### Calculated extinction coefficient at 193 nm, onset of strong absorption and volume per atom of crystals that contain calcium

Using VASP, the extinction coefficient at 193 nm, onset of strong absorption and volume per atom were calculated at the PBEsol level for 12 crystals that contain calcium, and the values are summarised in the following table.

```
crystal           structure  extinction coefficient at 193 nm  onset of absorption above 10 per μm (eV)  volume per atom (Å³)
CaF2               fluorite                              0.00                                       8.3                  13.3
CaHF           half-Heusler                              0.45                                       4.9                  13.1
CaHF                 P4/nmm                              0.80                                       4.1                  13.2
CaHF                 P4_222                              1.05                                       3.7                  13.1
CaHF                  P-43m                              1.14                                       3.6                  13.2
Ca2ZrTiO6            P4/mmm                              1.62                                       3.3                  12.6
CaAu2SiS4              I222                              1.81                                       2.6                  22.2
Ca2AgAu3Si2S8            P2                              1.85                                       2.6                  21.8
CaAg2SiS4              I222                              1.82                                       2.3                  20.4
CaWS4                I4_1/a                              1.55                                       1.7                  23.4
CaMg2PN              P4/mmm                              1.80                                       1.5                  16.4
CaMg2SbN             P4/mmm                              2.10                                       1.2                  18.3
```

At 2.10, the extinction coefficient at 193 nm of CaMg2SbN is the highest in the set. The lowest value, 0.00, belongs to CaF2. The onset of strong absorption broadly decreases as the extinction coefficient at 193 nm increases across the table. Ca2AgAu3Si2S8 and CaMg2PN depart from this pattern: with 1.85 against 1.80, Ca2AgAu3Si2S8 has the higher extinction coefficient at 193 nm, yet its onset of strong absorption of 2.6 eV is higher than the 1.5 eV found for CaMg2PN. Of the crystals in the table, 5 contain fluorine. Their mean extinction coefficient at 193 nm is 0.69, whereas the remaining crystals average 1.79.